# Crystals that contain zirconium: maximum atomic spin moment and volume per atom

For 12 crystals that contain zirconium we calculated the maximum atomic spin moment and volume per atom with PBE in VASP, and the results are gathered in the table below. The mean atomic mass is included for reference and is fixed by the formula, not by any calculation.

```
crystal       structure  mean atomic mass (u)  max. spin moment of an atom (μB)  volume per atom (Å³)
Zr4In5Co2          P2/m                 96.08                               0.0                 20.57
Zr4MnAs          P4/mcc                 82.46                               1.3                 19.79
Zr9Cr4Si       P6_3/mmc                 75.51                               0.0                 19.26
ZrFeAs             Pnma                 74.00                               0.6                 15.32
Zr4Co7Ge6         Im-3m                 71.37                               0.0                 14.41
ZrMn9In2         P4/mbm                 67.94                               2.2                 14.26
ZrCr4Mo           P-3m1                 65.86                               0.0                 14.12
Zr6Al16Ni6Ir      Fm-3m                 52.53                               0.0                 15.35
Zr2Fe8Co13B6      Fm-3m                 50.35                               1.7                 10.38
Zr2Cr2Fe2Si5       Ibam                 48.96                               1.5                 13.59
Zr3CrN4            R-3m                 47.71                               2.1                 11.25
ZrCo3Si7           R-3c                 42.24                               0.0                 13.05
```

Looking at the volume per atom, the values span from 10.38 Å³ for Zr2Fe8Co13B6 to 20.57 Å³ for Zr4In5Co2. There is a general tendency for the volume per atom to be larger in crystals whose mean atomic mass is higher, with some exceptions. One exception to this is Zr4Co7Ge6, which has a higher mean atomic mass than Zr6Al16Ni6Ir (71.37 u against 52.53 u), yet its volume per atom of 14.41 Å³ is smaller than the 15.35 Å³ of Zr6Al16Ni6Ir.

Not every crystal here is necessarily one that can be made. Calculations of this kind do not settle that question, and some entries exist only on paper.